The table below lists the formation energies of 14 crystals that contain molybdenum, calculated with PBEsol in VASP. The column for mean atomic mass is derived from the chemical formulae rather than from the calculations.

```
crystal     structure  formation energy (eV/atom)  mean atomic mass (u)
Au4Mo            I4/m                       0.250                   177
Au4Mo            C2/m                       0.243                   177
ZnFeCuMo         P4mm                       0.148                    70
VMo         CsCl type                      -0.130                    73
Ta2W3MoC6          Cm                      -0.228                    90
TaAl7CuMo2         Cm                      -0.229                    57
MoGe2            Pnma                      -0.245                    80
Mo6SiGe          Pm-3                      -0.283                    85
ScHfGa2Mo2       Amm2                      -0.319                    92
ZrCr4Mo3N8         Cm                      -0.738                    44
ZrMo5N6          C2/m                      -0.791                    55
Ti5Mo2C3N4       Imm2                      -1.214                    37
Ni4WMo3O16         C2                      -1.649                    40
ZrHfTiMoO8         P2                      -2.968                    45
```

The formation energy ranges from -2.968 eV/atom for ZrHfTiMoO8 to 0.250 eV/atom for Au4Mo (I4/m). On the whole, a higher mean atomic mass is accompanied by a higher formation energy. One departure from the trend concerns ScHfGa2Mo2 and ZnFeCuMo. With 92 u against 70 u, ScHfGa2Mo2 has the higher mean atomic mass, but its formation energy (-0.319 eV/atom) is lower than that of ZnFeCuMo (0.148 eV/atom). Taking separately the 3 crystals that contain zirconium, one finds a mean formation energy of -1.499 eV/atom for them and of -0.332 eV/atom for the rest.

Calculations of this kind do not establish whether all of these crystals can be made, and some of them exist only on paper.